The table below gives calculated values of the elastic constant C33, elastic constant C13, elastic constant C44 and bulk modulus for 11 crystals of space group P-3m1. All calculations used HSE06 as implemented in the unnamed plane-wave code.

| crystal | C33 (GPa) | C13 (GPa) | C44 (GPa) | bulk modulus (GPa) |
|---|---|---|---|---|
| Y3Mg2Al | 126.9 | 12.74 | 31.1 | 51.7 |
| Al3Co2 | 312.6 | 83.57 | 75.3 | 155.9 |
| AlGa2Co2 | 339.2 | 82.91 | 59.1 | 157.2 |
| AlCo2Ge2 | 405.0 | 114.36 | 57.1 | 156.0 |
| Zr2VC3 | 527.7 | 138.82 | 201.1 | 264.3 |
| ZrNbC2 | 541.0 | 154.94 | 229.1 | 282.2 |
| Ti2VC3 | 598.5 | 150.97 | 228.0 | 299.8 |
| Ta2VC3 | 602.1 | 210.91 | 263.7 | 340.6 |
| TiMo3N4 | 802.3 | 202.37 | 244.0 | 371.9 |
| TaMo3N4 | 824.5 | 211.94 | 259.7 | 387.7 |
| VMo3N4 | 843.7 | 207.57 | 269.3 | 386.6 |

Crystals with a higher bulk modulus tend to have a higher elastic constant C33 as well. Exceptions do occur. AlGa2Co2 has a higher bulk modulus than AlCo2Ge2 (157.2 GPa against 156.0 GPa), yet its elastic constant C33 is lower (339.2 GPa against 405.0 GPa).

The 4 crystals that contain aluminium have a mean bulk modulus of 130.2 GPa, compared with 333.3 GPa for the rest. The bulk modulus ranges from 51.7 GPa for Y3Mg2Al to 387.7 GPa for TaMo3N4.